**Density, shear modulus, bulk modulus and formation energy of crystals of space group Pmma**

Calculations with PBEsol in the unnamed plane-wave code provide the density, shear modulus, bulk modulus and formation energy of 18 crystals of space group Pmma, which are given in the table below.

| crystal | density (g/cm³) | shear modulus (GPa) | bulk modulus (GPa) | formation energy (eV/atom) |
|---|---|---|---|---|
| VCrB4 | 5.355 | 214 | 279.8 | -0.5875 |
| SrCaGe2O6 | 5.714 | 126 | 186.2 | -2.3050 |
| TaNbPd2 | 12.510 | 53 | 217.3 | -0.3310 |
| TaVB4 | 9.045 | 230 | 306.1 | -0.7321 |
| ZrTaN2 | 11.288 | 170 | 309.4 | -1.5263 |
| RuW | 16.272 | 102 | 326.4 | 0.0698 |
| SrCa | 2.292 | 8 | 14.7 | 0.0153 |
| SiGe | 3.928 | 56 | 81.1 | 0.0117 |
| VWB4 | 9.371 | 191 | 320.0 | -0.4579 |
| TaNbN2 | 12.009 | 222 | 353.1 | -1.2879 |
| Li2ZnAl | 3.015 | 42 | 49.3 | -0.2172 |
| ZrTaV4 | 8.634 | 23 | 174.7 | -0.0198 |
| CoW | 15.880 | 109 | 308.0 | 0.0144 |
| TaNbP2 | 8.868 | 68 | 193.9 | -0.6480 |
| IrW | 21.224 | 205 | 363.5 | -0.3152 |
| TaNbC2 | 11.287 | 157 | 327.4 | -0.5623 |
| In3Ru2Pb | 9.770 | 52 | 107.3 | 0.0896 |
| TaMoN2 | 12.473 | 188 | 366.8 | -0.8216 |

The highest shear modulus is found for TaVB4 and the lowest for SrCa. In general, a higher bulk modulus goes together with a higher shear modulus. RuW and VCrB4 form an exception: with bulk modulus values of 326.4 GPa and 279.8 GPa, the shear modulus of RuW (102 GPa) is lower than that of VCrB4 (214 GPa). TaVB4 (bulk modulus 306.1 GPa, shear modulus 230 GPa) and CoW (bulk modulus 308.0 GPa, shear modulus 109 GPa) agree closely in the first property and differ clearly in the second.